Point defects in crystals that contain hafnium and their calculated maximum atomic spin moment and maximum gap near the Fermi level

This table reports calculated maximum atomic spin moment and maximum gap near the Fermi level for 6 point defects in crystals that contain hafnium. The calculations used LDA in SIESTA. The calculations used structures previously relaxed with PBE+D3(BJ).

| crystal | crystal structure | defect | max. spin moment of an atom (μB) | max. gap near the Fermi level (eV) |
|---|---|---|---|---|
| ZrHfN2Cl2 | R3m | Zr interstitial, cell of 25 atoms | 1.216 | 1.8 |
| HfTiCl8 | P2 | Nb-doped, cell of 40 atoms | 0.631 | 2.3 |
| HfCl4 | P2/c | Cl vacancy (2-fold site), cell of 29 atoms | 0.449 | 2.6 |
| HfSnS4 | P3m1 | 6.25% P | 0.388 | 0.6 |
| HfNCl | Pmmn | Cl vacancy, cell of 23 atoms | 0.321 | 1.6 |
| ZrHfS4 | P-3m1 | S vacancy (site 3 of 4), cell of 35 atoms | 0.000 | 0.6 |

Across the table, maximum gap near the Fermi level and maximum atomic spin moment tend to increase together: crystals with a larger maximum gap near the Fermi level mostly have a larger maximum atomic spin moment. The Cl vacancy in HfCl4 and the Zr interstitial in ZrHfN2Cl2 depart from this tendency. The Cl vacancy in HfCl4 has the larger maximum gap near the Fermi level (2.6 eV against 1.8 eV), yet its maximum atomic spin moment (0.449 μB) is smaller than that of the Zr interstitial in ZrHfN2Cl2 (1.216 μB).